### Crystals of space group P-4m2, calculated c-axis product of resistivity and mean free path and elastic constant C11

This page collects calculated c-axis product of resistivity and mean free path and elastic constant C11 for 9 crystals of space group P-4m2. The calculations were carried out in the unnamed plane-wave code at the PBEsol level.

| crystal | c-axis product of resistivity and mean free path (×10⁻¹⁶ Ω m²) | C11 (GPa) |
|---|---|---|
| WSiC2 | 8.5 | 350.0 |
| TaNbC2 | 10.6 | 333.5 |
| Zr2GaSb3 | 94.2 | 178.6 |
| In2Ag2SnSb | 12.4 | 73.1 |
| In2Cu2SnSb | 11.8 | 93.8 |
| Zr2AlSb3 | 126.2 | 176.8 |
| In2Ni2SnSb | 19.1 | 135.4 |
| VWC2 | 9.5 | 320.1 |
| WGeC2 | 11.0 | 292.9 |

The highest elastic constant C11 in the table is found for WSiC2 (350.0 GPa), the lowest for In2Ag2SnSb (73.1 GPa). Crystals with a larger c-axis product of resistivity and mean free path tend to have a lower elastic constant C11.

This does not hold for every pair. Zr2GaSb3 has a larger c-axis product of resistivity and mean free path than In2Cu2SnSb (94.2 ×10⁻¹⁶ Ω m² against 11.8 ×10⁻¹⁶ Ω m²), but a higher elastic constant C11 (178.6 GPa against 93.8 GPa). The tendency is also broken by Zr2AlSb3 and In2Ag2SnSb. With 126.2 ×10⁻¹⁶ Ω m², the c-axis product of resistivity and mean free path of Zr2AlSb3 is larger than the 12.4 ×10⁻¹⁶ Ω m² of In2Ag2SnSb, whereas its elastic constant C11 of 176.8 GPa is higher than the 73.1 GPa of In2Ag2SnSb. Averaged over the 4 crystals that contain carbon, the elastic constant C11 is 324.1 GPa. For the remaining crystals, the average is 131.5 GPa.